For 8 point defects in crystals that contain magnesium, the table gives the change in volume per atom and distance to the site's neighbours, as calculated with r2SCAN in VASP.

| crystal | crystal structure | defect | change in volume (%) | mean distance to neighbours (Å) |
|---|---|---|---|---|
| Mg2Pb | antifluorite | 6.25% Al | -0.4 | 2.837 |
| MgHgTe2 | R3m | Ag-doped, cell of 28 atoms | -0.6 | 2.778 |
| MgCd2Hg3Te6 | P3m1 | 16.7% Au | -1.6 | 2.751 |
| Mg2Ge | antifluorite | Ga-doped, cell of 48 atoms | -0.4 | 2.706 |
| MgZn3Cl8 | P1 | S-doped, cell of 24 atoms | -0.9 | 2.280 |
| MgZn3O4 | P3m1 | Bi-doped, cell of 32 atoms | 4.8 | 2.226 |
| Mg2ZnO3 | I4/mmm | 25% Li, +1.6% biaxial strain in the (001) plane | -1.8 | 2.139 |
| MgCN2 | P6_3/mmc | 25% B | 0.5 | 1.326 |

There is no clear relation between the distance to the site's neighbours and the change in volume per atom of these crystals.